Below are 8 crystals of space group P-6m2. The minimum direct gap and effective hole mass shown for them are optB88-vdW results from SIESTA.

\begin{tabular}{lrr}
\hline
crystal & minimum direct gap (eV) & hole mass (mₑ) \\
\hline
GaInS2 & 0.7 & 0.28 \\
La2ZnP2Te & 1.5 & 0.49 \\
La2CdP2Te & 1.5 & 0.49 \\
WMoO4 & 1.2 & 0.50 \\
La2MgP2Te & 1.5 & 0.54 \\
WMoS4 & 1.5 & 0.73 \\
WMo3S8 & 1.5 & 0.80 \\
MgZnO2 & 2.1 & 1.03 \\
\hline
\end{tabular}

MgZnO2 has the largest effective hole mass here, 1.03 mₑ. GaInS2 has the smallest, 0.28 mₑ. Put the minimum direct gap next to the effective hole mass. Where the minimum direct gap is larger, the effective hole mass is mostly larger as well. Compare La2ZnP2Te with WMoO4. The minimum direct gap is 1.5 eV for La2ZnP2Te and 1.2 eV for WMoO4. The effective hole mass is 0.49 mₑ for La2ZnP2Te and 0.50 mₑ for WMoO4. So here the trend breaks, since the effective hole mass of La2ZnP2Te is smaller.